Formation energy, effective hole mass and band gap in crystals that contain chlorine

Listed here are 17 crystals that contain chlorine with their formation energy, effective hole mass and band gap, as calculated with PBEsol in VASP. The column of mean atomic mass needs no calculation, since the formula fixes it.

```json
[
  {"crystal": "CsAg2BrCl2", "structure": "Cmcm", "mean atomic mass (u)": 83.24, "formation energy (eV/atom)": -0.9575, "hole mass (mₑ)": 1.41, "band gap (eV)": 2.17},
  {"crystal": "Y2I2NCl", "structure": "P-4m2", "mean atomic mass (u)": 80.18, "formation energy (eV/atom)": -1.1804, "hole mass (mₑ)": 0.41, "band gap (eV)": 0.52},
  {"crystal": "Rb2Ge2Br3Cl3", "structure": "P-4m2", "mean atomic mass (u)": 66.23, "formation energy (eV/atom)": -1.2690, "hole mass (mₑ)": 0.03, "band gap (eV)": 0.35},
  {"crystal": "Rb2AgSbCl6", "structure": "Fm-3m", "mean atomic mass (u)": 61.33, "formation energy (eV/atom)": -1.2919, "hole mass (mₑ)": 0.35, "band gap (eV)": 1.09},
  {"crystal": "K2TeCl6", "structure": "P2_1/c", "mean atomic mass (u)": 46.50, "formation energy (eV/atom)": -1.3152, "hole mass (mₑ)": 2.64, "band gap (eV)": 2.77},
  {"crystal": "CsInCl2", "structure": "Cmcm", "mean atomic mass (u)": 79.66, "formation energy (eV/atom)": -1.3503, "hole mass (mₑ)": 0.58, "band gap (eV)": 1.42},
  {"crystal": "CsTlCl3", "structure": "Fm-3m", "mean atomic mass (u)": 88.73, "formation energy (eV/atom)": -1.3571, "hole mass (mₑ)": 0.58, "band gap (eV)": 0.73},
  {"crystal": "BaNa4S2Cl2", "structure": "P4/mmm", "mean atomic mass (u)": 40.48, "formation energy (eV/atom)": -1.4435, "hole mass (mₑ)": 1.28, "band gap (eV)": 2.22},
  {"crystal": "Cs2GePbCl6", "structure": "Fm-3m", "mean atomic mass (u)": 75.84, "formation energy (eV/atom)": -1.4665, "hole mass (mₑ)": 0.12, "band gap (eV)": 1.20},
  {"crystal": "Rb2CdCl4", "structure": "I4/mmm", "mean atomic mass (u)": 60.74, "formation energy (eV/atom)": -1.6398, "hole mass (mₑ)": 0.73, "band gap (eV)": 3.15},
  {"crystal": "Cs2Mg2I3Br2Cl", "structure": "Pm", "mean atomic mass (u)": 89.04, "formation energy (eV/atom)": -1.6670, "hole mass (mₑ)": 0.77, "band gap (eV)": 3.53},
  {"crystal": "Na4Br3Cl", "structure": "Pm-3m", "mean atomic mass (u)": 45.89, "formation energy (eV/atom)": -1.7077, "hole mass (mₑ)": 1.01, "band gap (eV)": 4.27},
  {"crystal": "SrLa2P2Cl2", "structure": "Cc", "mean atomic mass (u)": 71.18, "formation energy (eV/atom)": -1.7914, "hole mass (mₑ)": 0.67, "band gap (eV)": 1.03},
  {"crystal": "CaLi6Cl8", "structure": "Fm-3m", "mean atomic mass (u)": 24.35, "formation energy (eV/atom)": -1.9608, "hole mass (mₑ)": 1.15, "band gap (eV)": 5.94},
  {"crystal": "CsMgCl3", "structure": "R-3m", "mean atomic mass (u)": 52.71, "formation energy (eV/atom)": -2.0250, "hole mass (mₑ)": 1.61, "band gap (eV)": 4.98},
  {"crystal": "YBi2ClO4", "structure": "P4/mmm", "mean atomic mass (u)": 75.79, "formation energy (eV/atom)": -2.1407, "hole mass (mₑ)": 0.92, "band gap (eV)": 1.29},
  {"crystal": "BaSrCl4", "structure": "P4/mmm", "mean atomic mass (u)": 61.12, "formation energy (eV/atom)": -2.5728, "hole mass (mₑ)": 1.08, "band gap (eV)": 5.03}
]
```

I see a general tendency for the effective hole mass to be larger in crystals whose band gap is larger. The tendency does not hold for BaSrCl4 and K2TeCl6: with 5.03 eV the band gap of BaSrCl4 is larger than the 2.77 eV of K2TeCl6, while the effective hole mass of BaSrCl4, 1.08 mₑ, is smaller than that of K2TeCl6, 2.64 mₑ. I find the largest band gap for CaLi6Cl8 and the smallest for Rb2Ge2Br3Cl3, at 5.94 eV and 0.35 eV respectively. Calculations of this kind do not show whether all of these crystals can be made, and some of them exist only on paper.